## Crystals of the CsCl type that contain mercury and their calculated density of states near the Fermi level and lattice parameter a

The table lists the density of states near the Fermi level and lattice parameter a of 6 crystals of the CsCl type that contain mercury, calculated with MS2 in GPAW.

```
crystal	DOS within 0.2 eV of the Fermi level (states/eV per atom)	a (Å)
AgHg	0.3	3.347
LiHg	0.3	3.266
CaHg	0.5	3.758
SrHg	0.6	3.968
BaHg	0.7	4.150
LaHg	1.4	3.870
```

Across the table, density of states near the Fermi level and lattice parameter a tend to increase together: crystals with a higher density of states near the Fermi level mostly have a larger lattice parameter a. The tendency does not hold for LaHg relative to SrHg: with 1.4 states/eV per atom against 0.6 states/eV per atom, LaHg has the higher density of states near the Fermi level, but its lattice parameter a of 3.870 Å is smaller than that of SrHg, 3.968 Å.